### Calculated band gap, mean nearest-neighbour distance, effective electron mass and density of crystals of four elements

For 8 crystals of four elements, band gap, mean nearest-neighbour distance, effective electron mass and density were calculated with SIESTA 5.4.2 at the PBE+U level, and the results are collected below.

```
crystal	structure	band gap (eV)	mean nearest-neighbour distance (Å)	electron mass (mₑ)	density (g/cm³)
ZrHf2TiSe8	P-42m	0.409	2.6334	0.166	6.6
Li2PtP2O7	Imma	0.937	1.6677	2.979	4.1
TaNbCu2O6	R3	1.166	1.9837	0.730	7.2
La2AlCu3O6	C2/m	2.424	1.9644	0.796	5.3
Ba2ZrTiO6	Amm2	2.610	2.1680	1.659	5.9
Zr2TiPb3O9	Amm2	2.663	2.1131	0.327	7.7
Hf2TiPb3O9	P3m1	2.776	2.1335	0.319	9.2
Ca2ZrTiO6	C2/m	3.002	2.0741	0.857	4.2
```

At 3.002 eV, the band gap of Ca2ZrTiO6 is the largest in the set, while ZrHf2TiSe8 comes lowest with 0.409 eV. Here, band gap seems unrelated to density.